# Calculated gap between filled and empty levels and maximum atomic spin moment for point defects in crystals that contain nitrogen

Each of the 11 point defects in crystals that contain nitrogen in the table was calculated with r2SCAN in VASP 6.6.1, and the table gives the resulting gap between filled and empty levels and maximum atomic spin moment. The calculations start from structures that had previously been relaxed with PBE.

\begin{tabular}{lrrrr}
\hline
crystal & crystal structure & defect & gap between filled and empty levels (eV) & max. spin moment of an atom (μB) \\
\hline
LiH2N & I-4 & H vacancy (site 1 of 2), cell of 31 atoms & 1.5 & 0.60 \\
Al5BN6 & R3 & B vacancy, cell of 47 atoms & 1.0 & 0.45 \\
Si2GeN4 & P2\_1/m & C-doped, cell of 28 atoms & 1.3 & 0.41 \\
Si3N4 & P31c & N interstitial, cell of 29 atoms & 1.1 & 0.39 \\
AlGa2N3 & P3m1 & Hg-doped, cell of 24 atoms & 0.0 & 0.23 \\
Si5GeN8 & I-4 & N vacancy (next to 1 Ge and 2 Si), cell of 27 atoms & 0.8 & 0.18 \\
AlBN2 & – & N vacancy (next to 2 B), sheet, cell of 31 atoms & 1.2 & 0.18 \\
AlN & wurtzite & Mg-doped, cell of 36 atoms & 0.0 & 0.17 \\
ScAl2Ga3N6 & P31m & 16.7\% Pb & 0.0 & 0.16 \\
Si3Ge3N8 & C2 & Al-doped, cell of 28 atoms & 0.0 & 0.09 \\
Ge3N4 & Fd-3m & Al-doped, cell of 28 atoms & 0.0 & 0.08 \\
\hline
\end{tabular}

As a rule, though not without exceptions, the gap between filled and empty levels is larger for crystals whose maximum atomic spin moment is larger. The tendency does not hold for the B vacancy in Al5BN6 and the N vacancy in AlBN2. Although the maximum atomic spin moment of the B vacancy in Al5BN6 is larger (0.45 μB compared with 0.18 μB), its gap between filled and empty levels of 1.0 eV is smaller than the 1.2 eV of the N vacancy in AlBN2.